The table below lists 14 films that contain chlorine together with their ionisation energy, mean nearest-neighbour distance and band gap, all of which were calculated with PBEsol in Quantum ESPRESSO.

```
crystal             crystal structure                     film  ionisation energy (eV)  mean nearest-neighbour distance (Å)  band gap (eV)
Ca3Mg2Cl10(001)                     –  10 Å, Mg at the surface                    7.49                                 2.48           4.95
SrClF(11-20)                 P6_3/mmc                    8.2 Å                    6.77                                 2.54           5.29
KClO3(11-20)                      R3m                    5.7 Å                    6.72                                 1.74           5.57
LiCl(110)                   rock salt                   14.3 Å                    6.69                                 2.44           5.20
MnZnCl2F2(100)                   Cmmm                    6.8 Å                    6.27                                 2.12           1.22
Sr2Ca3Cl10(001)                     –  10 Å, Sr at the surface                    6.23                                 2.71           4.74
AgCl(10-10)                  wurtzite                    7.3 Å                    6.17                                 2.48           1.40
Li2Ag2BrCl3(11-20)                R3m                    7.6 Å                    6.09                                 2.43           2.54
BaCSNCl(010)                   P2_1/m                    6.9 Å                    5.43                                 1.96           3.79
CsCl(110)                   rock salt                    7.3 Å                    5.37                                 3.38           4.02
Cs3BrCl2(11-20)                 P-3m1                    9.9 Å                    5.33                                 3.35           4.03
Ca2SbCl(11-20)                   P3m1                    6.9 Å                    3.89                                 2.79           1.02
Li4NCl(11-20)                    R-3m                    7.2 Å                    3.50                                 2.00           1.47
Ba2TlPCl2(11-20)                P-6m2                    4.4 Å                    2.90                                 2.99           0.44
```

A general trend links the two properties, in that a higher ionisation energy usually comes with a larger band gap. MnZnCl2F2(100) and Cs3BrCl2(11-20) run against this tendency. MnZnCl2F2(100) has the higher ionisation energy (6.27 eV against 5.33 eV), while its band gap of 1.22 eV is smaller than the 4.03 eV of Cs3BrCl2(11-20).

Likewise, AgCl(10-10) has a higher ionisation energy than CsCl(110), at 6.17 eV compared with 5.37 eV, and yet the band gap of AgCl(10-10) (1.40 eV) is smaller than that of CsCl(110) (4.02 eV). Of all the crystals in the table, KClO3(11-20) has the largest band gap, at 5.57 eV, whereas Ba2TlPCl2(11-20) has the smallest band gap, at 0.44 eV. Sr2Ca3Cl10(001) and AgCl(10-10) have nearly the same ionisation energy, 6.23 eV and 6.17 eV, yet their band gap differs clearly, at 4.74 eV and 1.40 eV respectively.